Crystals that contain aluminium, calculated band gap, density and mean nearest-neighbour distance

Below are 7 crystals that contain aluminium with their band gap, density and mean nearest-neighbour distance. Each value was computed in the unnamed code at the HISS level.

| crystal | structure | band gap (eV) | density (g/cm³) | mean nearest-neighbour distance (Å) |
|---|---|---|---|---|
| AlMo3 | Pm-3n | 0.0 | 8.9 | 2.525 |
| AlInAu2O4 | R-3m | 1.9 | 9.8 | 2.038 |
| ScAlN2 | Cmmm | 4.4 | 3.3 | 1.929 |
| AlRu | CsCl type | 0.0 | 8.2 | 2.566 |
| TiNbAl2 | P4/mmm | 0.0 | 5.0 | 2.805 |
| Al7Cu | Cmmm | 0.0 | 3.4 | 2.774 |
| TaAlNi2 | Heusler | 0.0 | 10.5 | 2.560 |

Top of the range in mean nearest-neighbour distance: TiNbAl2, 2.805 Å. Bottom: ScAlN2, 1.929 Å. In most cases, where the band gap is larger, the mean nearest-neighbour distance is smaller.